**Calculated volume per atom and density of crystals with the half-Heusler structure**

For 16 crystals with the half-Heusler structure, the volume per atom and density given in the table were obtained from PBEsol calculations performed with SIESTA. The mean atomic mass is not a calculated result but follows directly from the chemical formula.

```
crystal  volume per atom (Å³)  mean atomic mass (u)  density (g/cm³)
NiSiGe                  14.25                 53.14              6.2
NaAgO                   14.63                 48.95              5.6
VRuSi                   15.25                 60.03              6.5
TiNiSn                  17.00                 75.09              7.3
TaFeSb                  17.12                119.52             11.6
LiAlSi                  17.35                 20.67              2.0
HfAlCu                  17.41                 89.67              8.6
LiAlGe                  17.92                 35.52              3.3
ZrCoSb                  18.24                 90.64              8.3
ScNiBi                  19.66                104.21              8.8
ZnAgSb                  21.65                 98.34              7.5
LiAlSn                  21.99                 50.88              3.8
YPdSb                   23.17                105.70              7.6
InAuSn                  24.28                143.50              9.8
CaHgBi                  30.27                149.88              8.2
LiPbBi                  32.79                141.04              7.1
```

- The density and the mean atomic mass tend to increase together, so that crystals whose density is higher mostly show a higher mean atomic mass.
- For HfAlCu and LiPbBi the tendency does not hold. With 8.6 g/cm³, the density of HfAlCu is higher than the 7.1 g/cm³ of LiPbBi, yet its mean atomic mass, 89.67 u, is lower than 141.04 u.
- The atoms of LiPbBi take up more room than those of HfAlCu (32.79 Å³ against 17.41 Å³ per atom), and this outweighs their greater mass, so that LiPbBi is the less dense of the two.
- With densities of 8.3 g/cm³ and 8.2 g/cm³, ZrCoSb and CaHgBi are nearly alike in this respect, whereas their mean atomic masses, 90.64 u and 149.88 u, are clearly not.
- The highest density in the table is found for TaFeSb, at 11.6 g/cm³, and the lowest for LiAlSi, at 2.0 g/cm³.
- A mean density of 4.0 g/cm³ is found for the 4 crystals that contain lithium, against 8.0 g/cm³ for the remaining crystals.